# Calculated defect formation energy, outward shift of the neighbours and maximum shift of a host atom for point defects in crystals that contain bismuth

This table covers 6 point defects in crystals that contain bismuth and gives defect formation energy, outward shift of the neighbours and maximum shift of a host atom for each. The values come from PBEsol calculations run in Quantum ESPRESSO.

| crystal | crystal structure | defect | defect formation energy (eV) | mean outward shift of neighbours (Å) | max. shift of a host atom (Å) |
|---|---|---|---|---|---|
| ScAlBi2O6 | R3 | Al-on-Bi antisite (site 2 of 2), cell of 30 atoms | −2.5 | −0.291 | 0.5 |
| NaBi3 | P6_3/mmc | Bi vacancy, cell of 23 atoms | 0.4 | −0.044 | 0.3 |
| Sc2InBiN4 | P4/mmm | N vacancy (next to 2 In and 4 Sc), cell of 31 atoms | 2.5 | 0.047 | 0.3 |
| LiMgBi | half-Heusler | Bi vacancy, cell of 23 atoms | 2.8 | −0.055 | 0.2 |
| YPtBi | R3m | Pt-on-Y antisite, −1.5% biaxial strain in the (111) plane, cell of 24 atoms | 4.5 | −0.070 | 0.1 |
| Bi2SeO2 | I4/mmm | Se vacancy, cell of 24 atoms | 2.6 | 0.011 | 0.0 |

Maximum shift of a host atom and defect formation energy run in opposite directions, as a rule. A larger maximum shift of a host atom mostly comes with a lower defect formation energy. Exceptions exist. Take the Bi vacancy in LiMgBi: its maximum shift of a host atom, 0.2 Å, is larger than that of the Se vacancy in Bi2SeO2, 0.0 Å. Yet its defect formation energy, 2.8 eV, is higher than that of the Se vacancy in Bi2SeO2, 2.6 eV. The Al-on-Bi antisite in ScAlBi2O6 has the largest maximum shift of a host atom in the table, 0.5 Å. The Se vacancy in Bi2SeO2 has the smallest maximum shift of a host atom, 0.0 Å.

All defects here carry no charge. Energies refer to atoms exchanged with the pure elements.